Germanium-doped crystals: density of states near the Fermi level, distance to the site's neighbours, change in volume per atom and substitution energy

Each row gives one of 9 germanium-doped crystals, with the density of states near the Fermi level, distance to the site's neighbours, change in volume per atom and substitution energy calculated with LDA in VASP.

\begin{tabular}{lrrrrrr}
\hline
crystal & crystal structure & defect & DOS within 0.4 eV of the Fermi level (states/eV per atom) & mean distance to neighbours (Å) & change in volume (\%) & substitution energy (eV) \\
\hline
WSi2 & I4/mmm & Ge-doped, cell of 27 atoms & 0.232 & 2.68 & 2.1 & 5.1 \\
Al3Rh2Ir & Cmmm & Ge-doped, cell of 24 atoms & 0.359 & 2.55 & 0.5 & 1.9 \\
AlNi & CsCl type & Ge-doped, cell of 32 atoms & 0.390 & 2.44 & 0.1 & 1.0 \\
Ga3As2N & P3m1 & Ge-doped, cell of 24 atoms & 0.136 & 2.35 & -0.2 & 0.9 \\
Ta2Si & I4/mcm & Ge-doped, cell of 24 atoms & 0.592 & 2.62 & 0.5 & 0.7 \\
Ga3Sb2As & P3m1 & Ge-doped, +3\% biaxial strain in the (0001) plane, cell of 24 atoms & 0.155 & 2.45 & -0.9 & 0.6 \\
PdPtSi2 & Pmn2\_1 & Ge-doped, cell of 32 atoms & 0.268 & 2.63 & 0.5 & 0.3 \\
Hf2Ru2AsP & P-6 & Ge-doped, cell of 36 atoms & 0.477 & 2.65 & 0.1 & 0.2 \\
MgAl2InSi2 & Pmn2\_1 & Ge-doped, cell of 24 atoms & 0.340 & 2.80 & 0.6 & -0.2 \\
\hline
\end{tabular}

In most cases, a crystal with a larger change in volume per atom also has a larger distance to the site's neighbours. Ge-doped Al3Rh2Ir runs against this: its change in volume per atom is larger than that of Ge-doped Hf2Ru2AsP (0.5 % against 0.1 %), yet its distance to the site's neighbours is smaller (2.55 Å against 2.65 Å). Each defect is neutral, and its energy is for atoms exchanged with the pure elements.